The table lists the minimum direct gaps of 9 crystals that contain tin, which we calculate with HSE06 in VASP. The structures come from a prior relaxation with r2SCAN. The column for the mean atomic mass follows from each formula and needs no calculation.

| crystal | mean atomic mass (u) | minimum direct gap (eV) |
|---|---|---|
| SiGeSnO6 (P2) | 35.0 | 4.83 |
| MgSnS3 (Cm) | 47.8 | 1.87 |
| HfSnO4 (Cmmm) | 60.2 | 4.12 |
| Hf2SnO6 (Immm) | 63.5 | 3.59 |
| Ba3HfSnO7 (I4mm) | 68.4 | 4.76 |
| BeAg2SnSe4 (I-42m) | 82.4 | 0.73 |
| ZrPtSn2Se8 (C2/m) | 96.3 | 0.73 |
| Sn3Pb5Se8 (P2/m) | 126.5 | 0.27 |
| SnPb2Se3 (I4/mmm) | 128.3 | 0.31 |

Crystals with a higher mean atomic mass mostly have a smaller minimum direct gap. Ba3HfSnO7 departs from this tendency. Its mean atomic mass is higher than that of MgSnS3 (68.4 u against 47.8 u), but its minimum direct gap is larger (4.76 eV against 1.87 eV).

SiGeSnO6 gives the largest minimum direct gap, 4.83 eV. At the other end, Sn3Pb5Se8 gives 0.27 eV. The mean minimum direct gap is 4.33 eV among the 4 crystals that contain oxygen and 0.78 eV among the others.